# Summary of surface energy and mean nearest-neighbour distance for films with (11-20) faces

For 14 films with (11-20) faces, the surface energy and mean nearest-neighbour distance were calculated with PET-MAD-S 1.6 in UPET 0.3.1. The results are given in the following table.

| crystal | crystal structure | film | surface energy (J/m²) | mean nearest-neighbour distance (Å) |
|---|---|---|---|---|
| NaInSe2(11-20) | R-3m | 4.0 Å | 0.3 | 2.6669 |
| GaInSbAs(11-20) | P3m1 | 6.4 Å | 0.4 | 2.5576 |
| GaInSb2(11-20) | P3m1 | 8.9 Å | 0.4 | 2.6875 |
| PtSb(11-20) | NiAs type | 4.2 Å | 0.5 | 2.6435 |
| Al2Ga2InAs5(11-20) | R3m | 4.0 Å | 0.6 | 2.4204 |
| Mg2Zn3S5(11-20) | R3m | 5.8 Å | 0.6 | 2.3077 |
| PtSb2(11-20) | P-3m1 | 3.9 Å | 0.7 | 2.6054 |
| TaInS2(11-20) | P-6m2 | 10.0 Å | 1.0 | 2.5298 |
| AlCu(11-20) | WC type | 5.5 Å | 1.3 | 2.4693 |
| WN(11-20) | WC type | 5.7 Å | 1.9 | 2.0960 |
| CoPdO2(11-20) | R-3m | 4.2 Å | 2.0 | 1.8701 |
| MoSi3C4(11-20) | P3m1 | 6.2 Å | 2.4 | 1.8308 |
| Rh(11-20) | hcp | 9.5 Å | 2.6 | 2.6093 |
| ZrBeB(11-20) | P-6m2 | 5.1 Å | 3.0 | 2.0822 |

- Of the crystals in the table, GaInSb2(11-20) has the largest mean nearest-neighbour distance, at 2.6875 Å, and MoSi3C4(11-20) has the smallest, at 1.8308 Å.
- The data indicate that mean nearest-neighbour distance and surface energy tend to move in opposite directions. A larger mean nearest-neighbour distance is mostly accompanied by a lower surface energy.
- This does not hold for Rh(11-20) and Mg2Zn3S5(11-20). The mean nearest-neighbour distance is 2.6093 Å for Rh(11-20) and 2.3077 Å for Mg2Zn3S5(11-20), whereas the surface energy is 2.6 J/m² for Rh(11-20) and 0.6 J/m² for Mg2Zn3S5(11-20), so that the surface energy of Rh(11-20) is higher.